**Crystals of three elements: calculated elastic constant C33 and volume per atom**

For 11 crystals of three elements, the table gives the elastic constant C33 and volume per atom as we calculate them with SevenNet-l3i5, using SevenNet 0.13.0.

| crystal | structure | C33 (GPa) | volume per atom (Å³) |
|---|---|---|---|
| ThSO | P4/nmm | 177.7 | 17.933 |
| ZnGaCu2 | P4/mmm | 112.8 | 13.390 |
| Mg2TeS | P4/mmm | 101.3 | 22.297 |
| Ta2Co9Mo | R3m | 361.6 | 11.882 |
| TiPd4Ge | P-6m2 | 189.5 | 15.352 |
| MgAlSi | P4/nmm | 90.8 | 18.165 |
| MnCoNi6 | P4/mmm | 247.7 | 11.066 |
| HgBiO2 | P6_3/mmc | 186.4 | 20.298 |
| LiInTe2 | R-3m | 46.9 | 27.848 |
| SrZn2Ga2 | P4/nmm | 81.2 | 20.935 |
| FeCo6Pt | P4/mmm | 277.2 | 11.574 |

The elastic constant C33 tends to fall as the volume per atom rises: where the volume per atom is larger, the elastic constant C33 is mostly lower. The tendency does not hold for Ta2Co9Mo and MnCoNi6. Although Ta2Co9Mo has the larger volume per atom of the two, 11.882 Å³ against 11.066 Å³, its elastic constant C33 of 361.6 GPa is higher than the 247.7 GPa of MnCoNi6. Ta2Co9Mo has the highest elastic constant C33 in the table, 361.6 GPa, and LiInTe2 has the lowest elastic constant C33, 46.9 GPa.